**Density of states near the Fermi level, outward shift of the neighbours and maximum shift of a host atom of point defects in crystals that contain tungsten**

Each of the 8 point defects in crystals that contain tungsten in the table has its density of states near the Fermi level, outward shift of the neighbours and maximum shift of a host atom listed, as calculated with PBE in GPAW.

| crystal | crystal structure | defect | DOS within 0.4 eV of the Fermi level (states/eV per atom) | mean outward shift of neighbours (Å) | max. shift of a host atom (Å) |
|---|---|---|---|---|---|
| VWSi2C4 | P3m1 | C vacancy (next to 3 Si and 1 V), cell of 31 atoms | 0.48 | -0.112 | 0.27 |
| WSiGe | Fmm2 | Ge-on-Si antisite (next to 3 Ge, 2 Si and 5 W), cell of 27 atoms | 0.22 | 0.022 | 0.03 |
| Al10WMo | P312 | W-on-Al antisite (site 5 of 5), cell of 36 atoms | 0.26 | -0.019 | 0.05 |
| WTe2 | – | Te vacancy (site 1 of 2), sheet, cell of 35 atoms | 0.26 | 0.089 | 0.12 |
| AlWBi | I4mm | Al vacancy, cell of 26 atoms | 0.47 | -0.012 | 0.39 |
| W2Mo3C5 | P-6m2 | W vacancy, cell of 39 atoms | 0.25 | 0.086 | 0.11 |
| WSi2 | I4/mmm | W vacancy, cell of 26 atoms | 0.17 | -0.029 | 0.04 |
| Ta2W2Si7Ge | Imm2 | Si vacancy (site 3 of 7), cell of 23 atoms | 0.38 | -0.011 | 0.16 |

For the density of states near the Fermi level, the two ends of the table are the W vacancy in WSi2 at 0.17 states/eV per atom and the C vacancy in VWSi2C4 at 0.48 states/eV per atom. There is a tendency for the maximum shift of a host atom to be larger in crystals whose density of states near the Fermi level is higher. An exception appears with the C vacancy in VWSi2C4 (density of states near the Fermi level 0.48 states/eV per atom, maximum shift of a host atom 0.27 Å) and the Al vacancy in AlWBi (density of states near the Fermi level 0.47 states/eV per atom, maximum shift of a host atom 0.39 Å): the crystal with the higher density of states near the Fermi level, the C vacancy in VWSi2C4, has the smaller maximum shift of a host atom.